For 14 crystals that contain indium, densities of states near the Fermi level were calculated with RPBE using GPAW. The results are tabulated below. All structures had been relaxed with PBE before these calculations. The mean atomic mass column follows directly from each formula and was not calculated. Whether every crystal listed here can be made is not settled by these calculations. Some are known only on paper.

```
crystal     structure  mean atomic mass (u)  DOS within 0.2 eV of the Fermi level (states/eV per atom)
InAgBi2          Immm                   160                                                      0.481
InAu2SnSb2        R3m                   145                                                      0.437
In2AuPtGe2       R-3m                   128                                                      0.396
InAgSn2          C2/m                   115                                                      0.443
In2SbAs         P-4m2                   107                                                      0.421
In2SbP          P-4m2                    96                                                      0.403
InCd3As2P       P-6m2                    90                                                      0.546
YZnIn            Imma                    90                                                      0.815
InCo2Cu          P3m1                    74                                                      0.806
Zn3InAs2P       P-6m2                    70                                                      0.438
GaInAsN          P3m1                    68                                                      0.295
GaIn2S3          Immm                    66                                                      0.313
Mn3InC          Pm-3m                    58                                                      1.051
Li3In           Fm-3m                    34                                                      0.399
```

No clear link between the density of states near the Fermi level and the mean atomic mass appears here. For In2SbP and Li3In, the density of states near the Fermi level is nearly equal (0.403 states/eV per atom, 0.399 states/eV per atom), whereas the mean atomic mass is clearly not (96 u, 34 u). The density of states near the Fermi level is highest for Mn3InC, at 1.051 states/eV per atom, and lowest for GaInAsN, at 0.295 states/eV per atom.